The table below lists the band gap and minimum optical phonon frequency of 9 crystals of space group I-42m, all calculated with HSE06 in the unnamed code.

| crystal | band gap (eV) | min. optical phonon at Γ (cm⁻¹) |
|---|---|---|
| AlGaIn2Se4 | 0.25 | −41 |
| MgCd2HgSe4 | 1.55 | 38 |
| Mg2AlCuSe4 | 2.72 | 67 |
| Zn2GaAgSe4 | 1.78 | 49 |
| AlCd2AuSe4 | 1.20 | 16 |
| LiAlCd2Se4 | 2.63 | 57 |
| Mg2GaAgTe4 | 2.14 | 41 |
| AlGaIn2S4 | 0.47 | −59 |
| AlGaIn2Te4 | 0.25 | −26 |

At the top of the range for minimum optical phonon frequency stood Mg2AlCuSe4 with 67 cm⁻¹, and at the bottom stood AlGaIn2S4 with −59 cm⁻¹. A higher minimum optical phonon frequency tended to go with a larger band gap in this table. AlGaIn2Te4 and AlGaIn2S4 were one exception. Although AlGaIn2Te4 had the higher minimum optical phonon frequency (−26 cm⁻¹, against −59 cm⁻¹ for AlGaIn2S4), its band gap of 0.25 eV was smaller than the 0.47 eV of AlGaIn2S4. In the phonon table, a minus sign marked an imaginary frequency. A structure with such a frequency was not stable in this form.